## Crystals of space group Pm: minimum direct gaps

The data set covers 12 crystals of space group Pm. Their minimum direct gaps are computed values, from HSE06@PBE calculations run in GPAW. Geometry relaxation was done separately with r2SCAN+D3(BJ), and the resulting structures were used as they stood. Please note that the mean atomic mass is fixed by the formula alone and is not one of the calculated quantities.

| crystal | minimum direct gap (eV) | mean atomic mass (u) |
|---|---|---|
| BiSbTe2Se | 0.5 | 133 |
| GaIn3Te4 | 0.8 | 116 |
| In8Te3Se3S2 | 0.9 | 100 |
| Mo4Te6SeS | 1.1 | 105 |
| GaIn3Se3S | 1.2 | 85 |
| In2SeS | 1.3 | 85 |
| Mo2TeSe2S | 1.4 | 85 |
| Al2Ga6Te3Se3S2 | 1.6 | 72 |
| WSeS | 1.7 | 98 |
| Ga8Se7S | 1.8 | 71 |
| ZrSeS2 | 1.9 | 59 |
| W2SeS3 | 2.1 | 90 |

Sorting the table by mean atomic mass shows that the minimum direct gap is mostly smaller where the mean atomic mass is higher, though not in every case. One counter-example is W2SeS3, whose mean atomic mass of 90 u is higher than the 72 u of Al2Ga6Te3Se3S2. Even so, its minimum direct gap is larger, at 2.1 eV compared with 1.6 eV.